### The change in volume per atom and distance to the site's neighbours of hafnium-doped crystals

The values in the table were not taken from experiment but calculated with SG4 in VASP: they gave the change in volume per atom and distance to the site's neighbours of 8 hafnium-doped crystals.

```
crystal     crystal structure                      defect  change in volume (%)  mean distance to neighbours (Å)
ZrGeO4                 I4_1/a  Hf-doped, cell of 24 atoms                 −0.48                           2.1798
Sc2C                CdI2 type  Hf-doped, cell of 27 atoms                 −0.74                           2.1964
Zr5Ga2C3                 R-3m  Hf-doped, cell of 30 atoms                 −0.25                           2.3480
Cu2ZnSnSe4              I-42m  Hf-doped, cell of 40 atoms                 −0.28                           2.5294
TaCo3              Cu3Au type  Hf-doped, cell of 32 atoms                  0.53                           2.5714
TiCo2             cubic Laves  Hf-doped, cell of 24 atoms                  1.31                           2.7922
ZrNi2Si2               I4/mmm  Hf-doped, cell of 25 atoms                 −0.26                           2.9577
Nb3Si                   Pm-3n  Hf-doped, cell of 32 atoms                  0.67                           2.9678
```

The largest change in volume per atom in the table belonged to Hf-doped TiCo2, at 1.31 %, while Hf-doped Sc2C had the smallest change in volume per atom, at −0.74 %. When the crystals were compared by change in volume per atom and by distance to the site's neighbours, a larger change in volume per atom was mostly matched by a larger distance to the site's neighbours. This did not hold for Hf-doped TaCo3 and Hf-doped ZrNi2Si2. Although the change in volume per atom was larger for Hf-doped TaCo3 (0.53 %) than for Hf-doped ZrNi2Si2 (−0.26 %), the distance to the site's neighbours of Hf-doped TaCo3 (2.5714 Å) was smaller than that of Hf-doped ZrNi2Si2 (2.9577 Å). For the 3 entries that contain zirconium, the mean change in volume per atom came to −0.33 %, whereas the other entries gave 0.30 %.